The surface energy and work function of 14 films with (0001) faces are given below. These values come from calculations with PBE in VASP 6.6.1.

| crystal | crystal structure | film | surface energy (J/m²) | work function (eV) |
|---|---|---|---|---|
| Ti2O3(0001) | R-3c | 7.0 Å | 1.5 | 3.157 |
| Zr(0001) | P6/mmm | 14.7 Å | 2.0 | 3.383 |
| Tl(0001) | hcp | 5.6 Å | 0.3 | 3.708 |
| In3Cd(0001) | P6_3/mmc | 13.5 Å | 0.3 | 3.795 |
| ScCd3(0001) | P6_3/mmc | 4.9 Å | 0.7 | 3.979 |
| VSi2(0001) | P6_422 | 8.5 Å | 2.1 | 4.127 |
| TaSi2(0001) | P6_222 | 15.4 Å | 2.3 | 4.218 |
| TaGe2(0001) | P6_222 | 11.4 Å | 1.7 | 4.338 |
| Mn3Sn(0001) | P6_3/mmc | 8.6 Å | 1.5 | 4.391 |
| Te(0001) | P3_221 | 10.0 Å | 0.3 | 4.482 |
| TiGe(0001) | P6_3/mmc | 15.2 Å | 1.2 | 4.574 |
| Ga3Ni2(0001) | P-3m1 | 4.9 Å | 1.2 | 4.591 |
| Rh3W(0001) | P6_3/mmc | 8.8 Å | 2.4 | 5.229 |
| Pd(0001) | hcp | 13.9 Å | 1.2 | 5.285 |

Does the work function follow the surface energy? For these crystals, no clear pattern emerges. Of all the crystals, Pd(0001) has the largest work function, with 5.285 eV. At the other end stands Ti2O3(0001), with 3.157 eV.